Listed here are 16 crystals of three elements together with their band gap, density and effective hole mass, each calculated with r2SCAN+rVV10 in the unnamed code.

| crystal | band gap (eV) | density (g/cm³) | hole mass (mₑ) |
|---|---|---|---|
| LuNiSb (half-Heusler) | 0.305 | 9.914 | 0.22 |
| W2Te3Se (P-6m2) | 0.340 | 9.437 | 0.59 |
| W3Te5Se (Cm) | 1.028 | 9.311 | 1.22 |
| CdPbO2 (P4mm) | 0.496 | 8.325 | 0.97 |
| Bi2SeO5 (Aem2) | 3.320 | 7.609 | 2.02 |
| Zn2HgSe3 (P1) | 0.636 | 7.117 | 0.48 |
| WMoO6 (Pmn2_1) | 1.723 | 6.348 | 1.73 |
| ZnPbS2 (P6_3mc) | 1.043 | 5.899 | 0.62 |
| Sc2Ge2Te5 (P-3m1) | 0.774 | 5.653 | 0.62 |
| NaAgSe (P4/nmm) | 0.523 | 5.471 | 0.26 |
| In5As3P2 (R3m) | 0.422 | 5.286 | 0.08 |
| CdSn5S6 (Pm) | 0.719 | 5.253 | 0.33 |
| WMo3O12 (P4) | 0.989 | 5.171 | 1.11 |
| Cr2CdS4 (spinel) | 1.280 | 4.257 | 4.34 |
| Li5BrCl4 (I4/mmm) | 6.646 | 2.476 | 1.00 |
| K2BrCl (P4/mmm) | 5.349 | 2.453 | 1.41 |

There is a general tendency for the effective hole mass to be larger in crystals whose band gap is larger. The tendency does not hold for Li5BrCl4 and Cr2CdS4. Although the band gap of Li5BrCl4 is larger (6.646 eV, compared with 1.280 eV), its effective hole mass of 1.00 mₑ is smaller than the 4.34 mₑ of Cr2CdS4. For the 3 entries that contain cadmium, the effective hole mass averages 1.88 mₑ. The remaining entries average 0.87 mₑ.